**The calculated elastic constant C44, elastic constant C33, elastic constant C11 and shear modulus of a set of crystals of space group I4/mmm**

Using MACE-MPA-0 in MACE, we calculated the elastic constant C44, elastic constant C33, elastic constant C11 and shear modulus of 12 crystals of space group I4/mmm, and the results are collected in the table below.

```
crystal   C44 (GPa)  C33 (GPa)  C11 (GPa)  shear modulus (GPa)
Ti4CdP4S        8.4      220.6      84.66                19.83
Ba2TiTe4       13.2       71.5      60.14                15.50
SnPb6Se7       13.4       99.0      71.34                21.51
Sc2TeO2        15.7      104.3     193.68                38.24
Ba3Au2O6       22.7       94.9     126.36                27.01
SmHfSi         37.7      132.7     110.62                39.55
HfAl8Co4       59.6      295.0     298.28                83.91
TaMo2          87.8      561.1     518.29               113.41
ThCo2Si2       89.7      243.9     253.90                81.08
Co4Rh         145.1      275.8     360.82               103.71
Zr3CN2        145.6      529.8     466.46               166.45
Ti5C2N3       169.4      573.2     518.55               192.62
```

The elastic constant C11 and the shear modulus move together for most of these crystals, a higher elastic constant C11 generally coming with a higher shear modulus. The trend is not without exceptions. The elastic constant C11 of Ti4CdP4S is higher than that of SnPb6Se7, 84.66 GPa compared with 71.34 GPa, but the shear modulus of Ti4CdP4S is lower: 19.83 GPa against 21.51 GPa. Ti5C2N3 has the highest elastic constant C11 in the table, 518.55 GPa, and Ba2TiTe4 the lowest elastic constant C11, 60.14 GPa. The elastic constant C11 of TaMo2 (518.29 GPa) is close to that of Ti5C2N3 (518.55 GPa), but the shear modulus is not: 113.41 GPa for TaMo2, 192.62 GPa for Ti5C2N3.